### Crystals of four elements, Poisson's ratio, Debye temperature and elastic constant C33

For 13 crystals of four elements, the table gives the Poisson's ratio, Debye temperature and elastic constant C33 as calculated with PET-OMat-S in UPET 0.3.1.

| crystal | structure | Poisson's ratio | elastic Debye temperature (K) | C33 (GPa) |
|---|---|---|---|---|
| TiNb3Al4Ru8 | R-3m | 0.292 | 470.24 | 357.7 |
| SnPb3Te2S2 | P4/mmm | 0.297 | 187.05 | 110.7 |
| MgCdSn2P4 | I-4 | 0.277 | 302.57 | 78.0 |
| Cd4Te2SeS | P4/mmm | 0.294 | 221.17 | 99.1 |
| Cr4MoAs4C | P3m1 | 0.254 | 495.32 | 296.5 |
| Zn6TeSe4S | P3m1 | 0.288 | 265.87 | 104.4 |
| In4CdP4Se | R3m | 0.287 | 265.26 | 106.2 |
| NbCu3Se3S | R3m | 0.237 | 247.78 | 58.2 |
| Ga6BSb4As3 | R3m | 0.240 | 282.59 | 118.0 |
| Zn3CdSeS3 | P3m1 | 0.306 | 288.96 | 119.0 |
| MnAlNiPd | P4mm | 0.353 | 347.44 | 159.7 |
| Al2In4P3N3 | P3m1 | 0.343 | 317.21 | 168.3 |
| NbCr2WN2 | P4mm | 0.304 | 544.68 | 504.4 |

Highest value of elastic constant C33: NbCr2WN2, 504.4 GPa. Lowest value: NbCu3Se3S, 58.2 GPa. Crystals with a higher Debye temperature mostly have a higher elastic constant C33 as well.

Compare MgCdSn2P4 with SnPb3Te2S2: the Debye temperature is 302.57 K and 187.05 K, so MgCdSn2P4 has the higher Debye temperature. The elastic constant C33 of MgCdSn2P4 (78.0 GPa) is nevertheless lower than that of SnPb3Te2S2 (110.7 GPa). Averaged over the 3 crystals that contain niobium, the elastic constant C33 is 306.8 GPa. Averaged over the others, it is 136.0 GPa.